**Table of maximum atomic spin moment and density of states near the Fermi level for crystals of three elements**

Using SIESTA and PW91, the maximum atomic spin moment and density of states near the Fermi level were calculated for 19 crystals of three elements, as listed in the table below. Each crystal structure had first been relaxed with PBEsol, and these calculations build on that.

```
crystal           structure  max. spin moment of an atom (μB)  DOS within 0.2 eV of the Fermi level (states/eV per atom)
Fe2Co3Ni3              R-3m                             2.736                                                      1.385
FeCoNi6              P4/mmm                             2.909                                                      1.244
Al3Co2Ni2              R-3m                             1.236                                                      1.068
CoIr2Ru3              P-3m1                             1.321                                                      1.063
Fe2TeSe               P-6m2                             2.141                                                      0.992
LaScFe4               F-43m                             2.089                                                      0.973
YScFe4                F-43m                             1.736                                                      0.852
Ti3CN                   R3m                             0.001                                                      0.729
Fe5Co3Pt2            P4/mmm                             3.057                                                      0.690
VMnC2                  Amm2                             0.723                                                      0.649
TaMnC2                 Amm2                             0.971                                                      0.535
NbMnC2                 Amm2                             1.020                                                      0.512
FeHSe2                 Pnnm                             0.827                                                      0.379
VWO5                   Amm2                             0.737                                                      0.339
MnCo2Si             Heusler                             3.051                                                      0.294
NaMnCl4                Cmmm                             3.653                                                      0.243
BaFeO3     cubic perovskite                             2.896                                                      0.215
SrFeO3     cubic perovskite                             2.823                                                      0.209
NaMnH4                 Cmmm                             2.867                                                      0.198
```

The maximum atomic spin moment ranges from 0.001 μB for Ti3CN up to 3.653 μB for NaMnCl4. Sorting the crystals by density of states near the Fermi level does not bring any clear order into the maximum atomic spin moment. In the series VMnC2 0.723 μB, NbMnC2 1.020 μB, TaMnC2 0.971 μB, only one element changes, moving down its group, but the maximum atomic spin moment follows no single direction. The 4 crystals that contain carbon have a mean maximum atomic spin moment of 0.679 μB, the others one of 2.272 μB.